For 10 crystals of space group P6/mmm, elastic constant C44 and maximum zone-centre phonon frequency without LO shift were calculated with PET-OMAD-S, using UPET 0.3.1. The results are tabulated below.

\begin{tabular}{lrr}
\hline
crystal & C44 (GPa) & max. phonon at Γ, no LO shift (cm⁻¹) \\
\hline
VB2 & 234.8 & 931.71 \\
TaB2 & 222.2 & 777.27 \\
HfB2 & 221.1 & 764.04 \\
NbB2 & 219.7 & 763.59 \\
SrGa2Ir3 & 82.9 & 278.12 \\
YZn5 & 58.3 & 248.84 \\
WMoO6 & 54.8 & 985.86 \\
TaGa2 & 54.0 & 222.90 \\
CaCu5 & 47.6 & 260.52 \\
LaCu5 & 29.0 & 238.77 \\
\hline
\end{tabular}

- A higher maximum zone-centre phonon frequency without LO shift generally goes with a higher elastic constant C44, though not in every case.
- WMoO6 and HfB2 break the pattern. Maximum zone-centre phonon frequency without LO shift: 985.86 cm⁻¹ for WMoO6, 764.04 cm⁻¹ for HfB2. Elastic constant C44: 54.8 GPa for WMoO6, 221.1 GPa for HfB2, so the elastic constant C44 of WMoO6 is lower.
- Maximum zone-centre phonon frequency without LO shift ranges from 222.90 cm⁻¹ for TaGa2 to 985.86 cm⁻¹ for WMoO6.
- Down the group, maximum zone-centre phonon frequency without LO shift does not change in one direction: VB2 931.71 cm⁻¹, NbB2 763.59 cm⁻¹, TaB2 777.27 cm⁻¹.